### Calculated distance to the site's neighbours, maximum atomic spin moment, change in volume per atom and gap between filled and empty levels for point defects in crystals that contain bromine

I ran r2SCAN calculations in VASP for 7 point defects in crystals that contain bromine and collected their distance to the site's neighbours, maximum atomic spin moment, change in volume per atom and gap between filled and empty levels in the table below.

```
crystal     crystal structure                      defect  mean distance to neighbours (Å)  max. spin moment of an atom (μB)  change in volume (%)  gap between filled and empty levels (eV)
Y2CdP2Br2                 R3m                    12.5% Se                           2.8612                              0.09                  -1.3                                       0.0
CsRbIBr                P4/mmm                    12.5% Te                           3.7265                              0.45                   0.0                                       0.0
Cs2AgBiBr6              Fm-3m  Te-doped, cell of 30 atoms                           2.8720                              0.45                   1.5                                       0.0
CsCdBr3      cubic perovskite                      25% Au                           2.7664                              0.36                   1.5                                       0.2
Mg2VBr6                 P-31m                    5.56% Se                           2.5562                              2.67                  -0.7                                       0.6
Sr2BrN                   R-3m   C-doped, cell of 28 atoms                           2.7252                              0.33                   1.5                                       0.8
LaBr3                  P6_3/m  Se-doped, cell of 24 atoms                           3.0953                              0.49                   0.4                                       0.9
```

Taking only the 3 crystals that contain caesium, I get a mean change in volume per atom of 1.0 %, compared with 0.0 % for all other entries. Within this table, the change in volume per atom does not follow the gap between filled and empty levels in either direction.